## Calculated mean nearest-neighbour distance, net spin moment per atom and density of crystals of space group P-6m2

The table below holds 10 crystals of space group P-6m2. Its columns give the mean nearest-neighbour distance, net spin moment per atom and density. The values come from calculations with PBE in VASP 6.6.1. Volumes from PBE tend to be slightly too large. As a result, densities tend to be slightly too low.

```
crystal     mean nearest-neighbour distance (Å)  net moment per atom (μB)  density (g/cm³)
CrFeC2                                     1.94                     0.520             5.68
MgCuS2                                     2.34                     0.085             3.08
Fe3Se2S                                    2.43                     1.131             6.50
AlInCo2Cu2                                 2.44                     0.319             7.93
FeCo9                                      2.47                     1.661             8.94
Mn3Fe3Sn2                                  2.54                     1.513             8.51
ScNbFe4                                    2.56                     0.969             7.35
NdCoAuSi3                                  2.58                     0.568             8.09
YMn6Ge5Sn                                  2.58                     0.907             7.63
Mg7Ti                                      3.09                     0.180             2.06
```

The highest density in the table is that of FeCo9. The lowest is that of Mg7Ti. Crystals with a larger net spin moment per atom mostly have a higher density as well. This is a tendency, not a strict rule. Compare Fe3Se2S with AlInCo2Cu2. The net spin moment per atom of Fe3Se2S is larger, 1.131 μB against 0.319 μB. But the density of Fe3Se2S is lower, 6.50 g/cm³ against 7.93 g/cm³. We see the same break with ScNbFe4 and NdCoAuSi3. For ScNbFe4, the net spin moment per atom is 0.969 μB. For NdCoAuSi3, it is 0.568 μB. So ScNbFe4 has the larger net spin moment per atom of the two. Still, its density is lower: 7.35 g/cm³ for ScNbFe4 and 8.09 g/cm³ for NdCoAuSi3.